For 14 crystals that contain caesium, transverse speed of sound, volume per atom and shear modulus were computed at the PET-OMAD-S level using UPET and are summarized in the table.

\begin{tabular}{lrrrr}
\hline
crystal & structure & transverse speed of sound (km/s) & volume per atom (Å³) & shear modulus (GPa) \\
\hline
CsK5S6 & Amm2 & 2.06 & 30.962 & 10 \\
Cs2InAgCl6 & Fm-3m & 1.71 & 27.963 & 12 \\
Cs2AgSbCl6 & Fm-3m & 1.61 & 29.554 & 10 \\
CsK3Pd2Cl8 & Fmmm & 1.60 & 30.489 & 7 \\
CsBiSe2 & R-3m & 1.58 & 33.038 & 16 \\
CsKPdCl4 & Imma & 1.52 & 32.383 & 7 \\
Cs3KCl4 & Pm-3m & 1.49 & 38.974 & 7 \\
Cs2HF & P4/mmm & 1.46 & 27.701 & 9 \\
Cs2Cu2Br3Cl3 & Fmm2 & 1.43 & 27.630 & 9 \\
Cs3Br2Cl & P-3m1 & 1.42 & 36.638 & 9 \\
Cs4I3Br & Im-3m & 1.30 & 43.911 & 8 \\
Cs3KI2Cl2 & I4/mmm & 1.30 & 46.937 & 6 \\
CsRb3I4 & Pm-3m & 1.10 & 50.506 & 4 \\
CsRbI2 & P4/mmm & 1.08 & 52.354 & 4 \\
\hline
\end{tabular}

The volume per atom of CsRbI2, 52.354 Å³, is the maximum of the set. The minimum, 27.630 Å³, belongs to Cs2Cu2Br3Cl3. Crystals with a higher transverse speed of sound tend to have a smaller volume per atom.

Compared with Cs2Cu2Br3Cl3, CsK5S6 has a higher transverse speed of sound (2.06 km/s against 1.43 km/s), while its volume per atom is larger (30.962 Å³ against 27.630 Å³). Another exception concerns CsK3Pd2Cl8 and Cs2HF. Although CsK3Pd2Cl8 has the higher transverse speed of sound of the two (1.60 km/s against 1.46 km/s), the volume per atom of CsK3Pd2Cl8 is larger (30.489 Å³ against 27.701 Å³). Mean volume per atom: 48.427 Å³ for the 4 crystals that contain iodine, 31.533 Å³ for the rest.